Using MACE at the MACE-MPA-0 level, we obtain the outward shift of the neighbours, defect formation energy and maximum shift of a host atom for 10 aluminium vacancies in crystals that contain nitrogen. The table below summarizes them.

\begin{tabular}{lrrrrr}
\hline
crystal & crystal structure & defect & mean outward shift of neighbours (Å) & defect formation energy (eV) & max. shift of a host atom (Å) \\
\hline
ScAl3In2N6 & P3m1 & Al vacancy (site 1 of 3), cell of 35 atoms & 0.3 & 8.607 & 0.45 \\
AlGaInN3 & P3m1 & Al vacancy, cell of 23 atoms & 0.3 & 8.461 & 0.35 \\
Al2Ga2InN5 & Cm & Al vacancy (site 2 of 2), cell of 29 atoms & 0.3 & 8.649 & 0.32 \\
Al7GaN8 & Cm & Al vacancy (site 6 of 7), cell of 31 atoms & 0.2 & 8.836 & 0.26 \\
GaAlN2 & P3m1 & Al vacancy (site 3 of 3), cell of 47 atoms & 0.2 & 8.506 & 0.33 \\
Sc3AlN4 & R-3m & Al vacancy, cell of 31 atoms & 0.1 & 6.971 & 0.14 \\
YScAl2N4 & R-3m & Al vacancy, cell of 31 atoms & 0.1 & 6.034 & 0.16 \\
AlN & rock salt & Al vacancy, +0.8\% biaxial strain in the (111) plane, cell of 31 atoms & 0.1 & 4.629 & 0.09 \\
Al2B3N5 & R3m & Al vacancy (site 1 of 2), cell of 39 atoms & 0.0 & 5.099 & 0.12 \\
Ti2AlN & P6\_3/mmc & Al vacancy, cell of 31 atoms & 0.0 & 2.591 & 0.03 \\
\hline
\end{tabular}

The table shows a general tendency for the outward shift of the neighbours to rise as the maximum shift of a host atom rises. Compare the Al vacancy in GaAlN2 with the Al vacancy in Al2Ga2InN5. The maximum shift of a host atom of the Al vacancy in GaAlN2 is larger (0.33 Å against 0.32 Å), while its outward shift of the neighbours is smaller (0.2 Å against 0.3 Å).

Each defect is neutral, and its energy counts atoms as exchanged with the pure elements.